For 17 crystals of three elements, the Young's moduli were computed at the PBEsol level with VASP 6.6.1. The values are given in the table. Values of the mean atomic mass were taken from the formula of each crystal rather than from the calculations.

```
crystal          structure  Young's modulus (GPa)  mean atomic mass (u)
BeAl2Rh3             P-3m1                    303                    62
YGaO3                 Pnma                    226                    41
Na6SO5                  P3                     39                    21
Al4NiRh3             Im-3m                    135                    59
HfSiC2              P6_3mc                    153                    58
BeGeN2               I-42d                    353                    27
LiTlGe              P6_3mc                     50                    95
ScInN2              Pmc2_1                    119                    47
Ca2ZnO3              P-3m1                    128                    32
AlSbO4                 I-4                     29                    35
KNaBr2              P4/mmm                     24                    55
TiTaRu2            Heusler                    219                   108
LuYO3                  R3c                    186                    62
Ca3Te2Se             P-6m2                     62                    76
BaTiO3    cubic perovskite                    287                    47
NaTaO3    cubic perovskite                    295                    50
Ge4TeSe3              Cmmm                    113                    82
```

Within this set of crystals, the Young's modulus showed no clear dependence on the mean atomic mass. The Young's modulus ranged from 24 GPa for KNaBr2 to 353 GPa for BeGeN2.